## A computational survey of formation energy and minimum direct gap in crystals that contain selenium

The following table summarizes calculated formation energy and minimum direct gap for 9 crystals that contain selenium. The calculations employed PBEsol as implemented in GPAW.

```
crystal       structure  formation energy (eV/atom)  minimum direct gap (eV)
Te2Se7               P1                      -0.010                     0.20
Ge4Sn2Te3Se3         Cm                      -0.214                     0.22
MgSn2SeS2        I4/mmm                      -0.719                     0.28
Pb3TeSe2         P2_1/m                      -0.470                     0.30
HfSn3Se2S6           Cm                      -0.656                     0.36
ZnPbTeSe            R3m                      -0.311                     1.30
MgPbSe2            P3m1                      -0.712                     1.50
Ba4Se3S           Pm-3m                      -2.057                     1.82
Cs2CdSe2O6         R-3m                      -1.315                     3.89
```

The formation energy generally runs counter to the minimum direct gap, being lower in crystals whose minimum direct gap is larger. One departure from the trend concerns ZnPbTeSe and MgSn2SeS2: the minimum direct gap of ZnPbTeSe is larger (1.30 eV versus 0.28 eV), yet its formation energy (-0.311 eV/atom) is higher than that of MgSn2SeS2 (-0.719 eV/atom). The minimum direct gap ranges from 0.20 eV for Te2Se7 to 3.89 eV for Cs2CdSe2O6. The mean minimum direct gap is 0.29 eV for the 3 crystals that contain tin and 1.50 eV for all others.